Using LAMMPS with MEAM, the Debye temperature and volume per atom were calculated for 12 crystals that contain nickel, and the results are gathered in the table.

```
crystal       structure  elastic Debye temperature (K)  volume per atom (Å³)
Ni2Pd         CdI2 type                         387.89                 12.48
NiCu             P4/mmm                         418.78                 11.35
MnFeCoNi2            Pm                         423.31                 11.44
Fe4Co3Ni           Cmmm                         429.35                 11.62
MnFe4Co6Ni5        Fmmm                         457.23                 11.31
MnCoNi6            Amm2                         458.97                 11.11
MnCoNi6            Pmm2                         460.75                 11.17
CrFe2Co2Ni7       P-4m2                         461.63                 11.21
MnFe2Ni9           Cmmm                         466.05                 11.26
MnFe2Co2Ni7       P-4m2                         469.32                 11.26
FeCo2Ni          P4/mmm                         480.50                 11.22
CoNi3        Cu3Au type                         488.38                 10.99
```

At one end of the range sits CoNi3, with a Debye temperature of 488.38 K. At the other end is Ni2Pd, with 387.89 K. The volume per atom and the Debye temperature tend to run counter to each other, with a larger volume per atom generally accompanied by a lower Debye temperature. Still, there are departures from the trend, such as MnFe2Co2Ni7 and MnCoNi6 (Amm2). Here MnFe2Co2Ni7 has the larger volume per atom, at 11.26 Å³ against 11.11 Å³, while its Debye temperature is higher, at 469.32 K against 458.97 K.